The table below lists volume per atom, formation energy and maximum atomic spin moment for 7 crystals of space group R-3c. All values are calculated, using PBE in Quantum ESPRESSO.

| crystal | volume per atom (Å³) | formation energy (eV/atom) | max. spin moment of an atom (μB) |
|---|---|---|---|
| YTiO3 | 11.7 | -3.131 | 0.6 |
| LaCrO3 | 11.8 | -2.796 | 2.3 |
| YCrO3 | 11.1 | -2.765 | 2.3 |
| TiBO3 | 9.5 | -2.579 | 0.7 |
| YFeO3 | 11.5 | -2.375 | 3.6 |
| VBO3 | 9.1 | -2.309 | 1.6 |
| V2O3 | 9.7 | -2.273 | 0.9 |

VBO3 has the smallest volume per atom here, 9.1 Å³. At the other end is LaCrO3, with 11.8 Å³. Formation energy and volume per atom tend to go opposite ways. Where the formation energy is higher, the volume per atom is usually smaller. It doesn't hold for every pair. LaCrO3 has a formation energy of -2.796 eV/atom and YTiO3 one of -3.131 eV/atom. Still, the volume per atom of LaCrO3 (11.8 Å³) is larger than that of YTiO3 (11.7 Å³). The 3 crystals that contain yttrium have a mean volume per atom of 11.4 Å³. The others average 10.0 Å³.